Net spin moment per atom and formation energy of crystals that contain gadolinium

The net spin moment per atom and formation energy of 11 crystals that contain gadolinium were calculated with PBE+U in VASP, and the results are collected in the following table.

```
crystal              net moment per atom (μB)  formation energy (eV/atom)
GdCo9Ge2 (I4_1/amd)                      0.25                      −0.153
GdMn6GaGe5 (P6mm)                        0.33                      −0.266
GdY3Fe4O12 (Pm)                          0.35                      −2.877
Gd2Fe5Si8 (P-3m1)                        0.95                      −0.549
GdAu2Sn4 (Pnma)                          1.05                      −0.307
GdMnSi2 (I4_1/amd)                       1.26                      −0.554
Gd2Zr2O7 (Fd-3m)                         1.27                      −3.905
Gd3Ga8Pt3 (Immm)                         1.53                      −0.741
Gd3CuGeS7 (P6_3)                         1.75                      −1.721
GdRuGe (Pnma)                            2.42                      −0.638
Li3Gd2Os (P6_3/mmc)                      2.45                       0.042
```

No crystal in the table exceeds the formation energy of Li3Gd2Os (0.042 eV/atom), and none falls below that of Gd2Zr2O7 (−3.905 eV/atom). A comparison of the net spin moment per atom and formation energy columns reveals no consistent trend.